Table of substitution energy, distance to the site's neighbours and change in volume per atom for germanium-doped crystals that contain silicon

So far I have finished 16 germanium-doped crystals that contain silicon. The table shows their substitution energy, distance to the site's neighbours and change in volume per atom, all calculated with r2SCAN in VASP.

| crystal | crystal structure | defect | substitution energy (eV) | mean distance to neighbours (Å) | change in volume (%) |
|---|---|---|---|---|---|
| ZrCuSiAs | P4/nmm | Ge-doped, cell of 32 atoms | 0.65 | 2.62 | -0.27 |
| Si | diamond | Ge-doped, cell of 54 atoms | 0.05 | 2.39 | 0.20 |
| Mo3Si | Pm-3n | Ge-doped, cell of 32 atoms | 0.67 | 2.76 | 0.38 |
| V3Si | Pm-3n | Ge-doped, cell of 32 atoms | 0.45 | 2.65 | 0.47 |
| ZrHfSi2 | Amm2 | Ge-doped, cell of 24 atoms | 0.34 | 2.73 | 0.52 |
| MnCo2Si | Heusler | Ge-doped, cell of 32 atoms | 0.86 | 2.45 | 0.67 |
| CaPd2Si2 | I4/mmm | Ge-doped, cell of 25 atoms | 0.18 | 2.52 | 0.77 |
| CoSi | P2_13 | Ge-doped, cell of 32 atoms | 1.06 | 2.55 | 0.82 |
| SiC | P6_3mc | Ge-doped, cell of 32 atoms | 1.42 | 1.95 | 0.93 |
| NiSi | Pmmn | Ge-doped, cell of 32 atoms | 0.68 | 2.41 | 0.97 |
| CoNiSi4 | R-3m | Ge-doped, cell of 24 atoms | 0.77 | 2.54 | 0.97 |
| Si4SnC5 | Cm | Ge-doped, cell of 30 atoms | 1.34 | 1.98 | 0.99 |
| CoNi3Si2 | Pmc2_1 | Ge-doped, cell of 24 atoms | 0.92 | 2.43 | 1.10 |
| NbReSi | P-62m | Ge-doped, cell of 27 atoms | 1.07 | 2.57 | 1.40 |
| Li2SiO3 | Cmc2_1 | Ge-doped, cell of 36 atoms | 3.73 | 1.76 | 1.41 |
| Na2CdSiO4 | C222_1 | Ge-doped, cell of 32 atoms | 3.65 | 1.76 | 1.50 |

The change in volume per atom ranges from -0.27 % for Ge-doped ZrCuSiAs to 1.50 % for Ge-doped Na2CdSiO4. I see a general tendency for a higher substitution energy to go with a larger change in volume per atom. I note an exception in Ge-doped Mo3Si compared with Ge-doped CaPd2Si2: its substitution energy is higher (0.67 eV versus 0.18 eV), while its change in volume per atom is smaller (0.38 % versus 0.77 %). I also found Ge-doped SiC and Ge-doped CoNi3Si2 to go against the trend. The substitution energy of Ge-doped SiC is higher, at 1.42 eV compared with 0.92 eV for Ge-doped CoNi3Si2, but its change in volume per atom is smaller, at 0.93 % against 1.10 %.